### Calculated mean nearest-neighbour distance and density of crystals that contain ruthenium

This table collects 17 crystals that contain ruthenium together with their mean nearest-neighbour distance and density. The values come from calculations with PBEsol, run in VASP 6.6.1.

```
crystal              mean nearest-neighbour distance (Å)  density (g/cm³)
FeRu (Fd-3m)                                       2.579             10.7
BaRu2PbO6 (I-42m)                                  2.120              8.6
CoPtRuSi6 (P3m1)                                   2.345              6.7
RuP4 (P2_1/c)                                      2.212              4.9
Sr3Ru2O7 (I4/mmm)                                  2.107              6.2
NiPtRu6 (P-6m2)                                    2.619             13.5
Ir3Ru3W2 (P-6m2)                                   2.687             18.4
Ni7RuSi8 (Cm)                                      2.289              6.3
HfRuSn2O6 (Fm-3m)                                  2.136              8.0
Co3RuSi2Ge2 (Cm)                                   2.342              7.8
Nb4Fe3RuSb4 (P-43m)                                2.567              8.9
Ru3Si (Fm-3m)                                      2.581             10.4
Ru3Mo2 (P3m1)                                      2.669             11.6
IrRuSiGe (P2_1)                                    2.408             11.7
Nb2Al3CuRu4 (Amm2)                                 2.582              8.6
CoRu3 (C2/m)                                       2.555             12.0
La2Fe3Ru3Si4 (P2/m)                                2.480              7.8
```

Crystals with a larger mean nearest-neighbour distance mostly have a higher density as well. Here is one case that does not fit: the mean nearest-neighbour distance is 2.582 Å for Nb2Al3CuRu4 and 2.408 Å for IrRuSiGe, while the density is 8.6 g/cm³ for Nb2Al3CuRu4 and 11.7 g/cm³ for IrRuSiGe, so Nb2Al3CuRu4 has the lower density of the two.

Likewise, CoPtRuSi6 has a larger mean nearest-neighbour distance than BaRu2PbO6 (2.345 Å and 2.120 Å), and still its density (6.7 g/cm³) is lower than that of BaRu2PbO6 (8.6 g/cm³). Of all the crystals in the table, Ir3Ru3W2 has the largest mean nearest-neighbour distance, 2.687 Å, and Sr3Ru2O7 has the smallest, 2.107 Å. For Ir3Ru3W2, the mean nearest-neighbour distance is 2.687 Å and the density is 18.4 g/cm³. For Ru3Mo2, the mean nearest-neighbour distance is close at 2.669 Å, but the density is clearly different at 11.6 g/cm³.